We consider 10 crystals that contain tellurium. Their band gaps, given in the table, are results of WC calculations carried out in Elk 10.4.9. The geometries were not optimized anew: they had been relaxed beforehand with PBEsol. It should be kept in mind that the mean atomic mass follows from the formula alone and is not a computed result.

| crystal | band gap (eV) | mean atomic mass (u) |
|---|---|---|
| CrTe (NiAs type) | 0.0 | 89.8 |
| ZnTe (wurtzite) | 1.2 | 96.5 |
| MgCd2Te2Se (P3m1) | 0.8 | 97.2 |
| NaInTe2 (R-3m) | 0.0 | 98.3 |
| Ge2SnTe2Se (P3m1) | 0.3 | 99.7 |
| SrTe (rock salt) | 1.6 | 107.6 |
| KLaTe2 (R-3m) | 1.5 | 108.3 |
| Ge2PbTe2Se (P3m1) | 0.5 | 114.4 |
| CdTe (rock salt) | 0.0 | 120.0 |
| Hg2TeS (R3m) | 0.0 | 140.2 |

For these crystals, knowing the band gap tells us little about the mean atomic mass.